The following table holds 7 crystals that contain scandium. For each of them the effective electron mass and minimum direct gap were calculated with MS2, and the program used was GPAW. The crystal structures used here had been relaxed beforehand with PBEsol.

```
crystal	structure	electron mass (mₑ)	minimum direct gap (eV)
ScAlGaN3	P3m1	0.477	2.417
ScAlGa2O6	R3	0.362	4.489
ScInN2	P3m1	0.193	1.476
LiScS2	R-3m	0.558	2.953
ScAlInN3	P3m1	0.552	2.642
YScAlN3	P3m1	0.297	1.789
ScInN2	R3m	0.190	1.351
```

On the whole, the effective electron mass is larger where the minimum direct gap is larger, although this is a tendency and not a strict rule. ScAlGa2O6 and ScAlInN3 go against this. Although ScAlGa2O6 has the larger minimum direct gap of the two (4.489 eV and 2.642 eV), its effective electron mass of 0.362 mₑ is smaller than the 0.552 mₑ of ScAlInN3. The effective electron mass is largest for LiScS2, at 0.558 mₑ, and smallest for ScInN2 (R3m), at 0.190 mₑ.